### Oxygen vacancies: calculated defect formation energy, outward shift of the neighbours and maximum shift of a host atom

Using SevenNet-l3i5 within SevenNet, we calculated the defect formation energy, outward shift of the neighbours and maximum shift of a host atom of 9 oxygen vacancies. The results are collected in the table.

| crystal | crystal structure | defect | defect formation energy (eV) | mean outward shift of neighbours (Å) | max. shift of a host atom (Å) |
|---|---|---|---|---|---|
| BaSnO3 | cubic perovskite | O vacancy, cell of 39 atoms | 3.7 | 0.0 | 0.076 |
| Zn3AlInO6 | R3m | O vacancy (site 4 of 6), cell of 32 atoms | 6.5 | 0.1 | 0.129 |
| MgCd2O3 | P-3m1 | O vacancy (next to 3 Cd and 3 Mg), cell of 23 atoms | 3.7 | 0.0 | 0.199 |
| MgZn5O6 | R3 | O vacancy (site 4 of 4), cell of 23 atoms | 4.5 | -0.2 | 0.222 |
| HfTi3O8 | P2/m | O vacancy (site 3 of 4), cell of 23 atoms | 4.8 | 0.2 | 0.222 |
| Hf2TiNbO8 | C2/m | O vacancy (next to 1 Hf, 1 Nb and 1 Ti), cell of 35 atoms | 5.7 | -0.2 | 0.317 |
| HfGeSn2O8 | Imm2 | O vacancy (site 2 of 4), cell of 35 atoms | 4.3 | 0.0 | 0.353 |
| ScAlGa6O12 | P1 | O vacancy (site 11 of 12), cell of 39 atoms | 4.5 | 0.0 | 0.419 |
| SiGeO4 | Pmmm | O vacancy (next to 1 Ge and 2 Si), cell of 35 atoms | 4.4 | -0.2 | 0.753 |

A comparison of the defect formation energy with the outward shift of the neighbours yields no discernible pattern across this set. Defect energies are reported for neutral defects, with atoms exchanged against the pure elements.